Here we compare 11 films that contain platinum by their work function and surface energy. Every value comes from a PBEsol calculation in GPAW 26.7.0.

```
crystal          crystal structure    film  work function (eV)  surface energy (J/m²)
Mg2AgPt(110)                P4/mmm   8.8 Å               4.078                    1.1
FeCoNiPt(110)                 Pmm2   8.4 Å               5.221                    2.1
PtAs2(001)                    C2/m  11.0 Å               4.674                    0.8
PdPtSe4(010)                P2_1/c  11.6 Å               5.004                    0.7
Pd2PtBi3(11-20)               R-3c  11.2 Å               4.266                    0.8
LaNiPtSi2(100)                I4mm   8.3 Å               4.166                    1.5
PtTeSe(11-20)                 P3m1   9.8 Å               4.740                    1.0
Pd2Pt3(001)                   C2/m  13.1 Å               4.922                    2.0
LiMg2Pt(110)               Heusler   6.8 Å               3.869                    1.1
PtPb4(001)                    Ccce  13.4 Å               3.956                    0.6
ZrPt(001)                     Cmcm   8.5 Å               4.160                    2.1
```

This set of crystals reveals no clear connection between the surface energy and the work function.